### Computed work function and mean nearest-neighbour distance for films with (001) faces

Below, 14 films with (001) faces are listed together with their work function and mean nearest-neighbour distance. All values were computed in VASP with PBE.

```
crystal       crystal structure                     film  work function (eV)  mean nearest-neighbour distance (Å)
WMoC(001)                P2_1/c                   12.2 Å                4.22                                 2.09
WSiGe(001)                 Cmcm                    7.0 Å                4.36                                 2.54
Fe2Ru(001)                 Fmmm                   12.4 Å                4.62                                 2.50
Au(001)                     fcc                    4.2 Å                5.39                                 2.90
TiSi2(001)                 Cmcm                   12.5 Å                4.42                                 2.48
NiGe(001)                  Pnma                   11.7 Å                4.40                                 2.36
TiVSi4(001)                P2/c                    8.1 Å                4.14                                 2.47
TaC(001)              rock salt                    6.7 Å                3.53                                 2.17
LuBi(001)                     –  12 Å, Bi at the surface                4.05                                 3.07
TaMoO4(001)              P2_1/c                    5.0 Å                5.08                                 1.92
Hf2Au(001)               I4/mmm                   11.7 Å                4.02                                 2.95
AlCu(001)                  Pmmn                   15.5 Å                4.19                                 2.56
Mo(001)                     bcc                   15.8 Å                3.84                                 2.68
ZrTi4N5(001)               I4/m                    8.7 Å                2.66                                 2.05
```

No clear relation between mean nearest-neighbour distance and work function is apparent in this table. Separating the 3 crystals that contain titanium from the others gives mean work functions of 3.74 eV and 4.34 eV, respectively. For WMoC(001) and ZrTi4N5(001), the mean nearest-neighbour distance is almost the same (2.09 Å versus 2.05 Å), whereas the work function differs clearly (4.22 eV versus 2.66 eV). The largest work function in the table belongs to Au(001) (5.39 eV), the smallest work function to ZrTi4N5(001) (2.66 eV).